Table of density, volume per atom and minimum direct gap for crystals of space group I4/mmm

Here we give the density, volume per atom and minimum direct gap of 15 crystals of space group I4/mmm. The values come from PBEsol calculations in Quantum ESPRESSO 7.5. Unlike the other columns, the mean atomic mass follows directly from the formula.

| crystal | density (g/cm³) | volume per atom (Å³) | minimum direct gap (eV) | mean atomic mass (u) |
|---|---|---|---|---|
| K5Sr2As3 | 2.85 | 34.72 | 0.3 | 60 |
| Sr2ZnN2 | 4.83 | 18.48 | 0.8 | 54 |
| Sr2HgN2 | 6.79 | 19.74 | 0.8 | 81 |
| Li2P2C | 1.24 | 23.52 | 0.9 | 18 |
| AlIn4N5 | 7.84 | 11.78 | 1.1 | 56 |
| K2Na2I2O | 3.11 | 30.10 | 1.4 | 56 |
| Hf2TiO6 | 9.08 | 10.17 | 1.5 | 56 |
| GaO | 5.20 | 13.69 | 1.5 | 43 |
| Ba3Y2S6 | 4.02 | 29.40 | 1.6 | 71 |
| Li3TaO4 | 6.23 | 8.85 | 1.6 | 33 |
| LiCuO | 4.32 | 11.09 | 1.7 | 29 |
| Sr3Ga2O6 | 5.60 | 13.42 | 2.1 | 45 |
| Na2PtH4 | 4.55 | 12.79 | 2.1 | 35 |
| Mg2CdO3 | 5.31 | 10.89 | 2.5 | 35 |
| Na5Cl4F | 2.06 | 22.19 | 4.3 | 28 |

The table shows a trend. When the volume per atom is larger, the density is mostly lower. Compare Sr2HgN2 and LiCuO: volume per atom 19.74 Å³ and 11.09 Å³, density 6.79 g/cm³ and 4.32 g/cm³. Here the crystal with the larger volume per atom has the higher density, against the trend. Why is Sr2HgN2 denser than LiCuO when its atoms take up more room? Its atoms are heavier on average, 81 u against 29 u. Density is mean atomic mass over volume per atom. The higher mass outweighs the larger volume. The density is highest for Hf2TiO6 (9.08 g/cm³) and lowest for Li2P2C (1.24 g/cm³).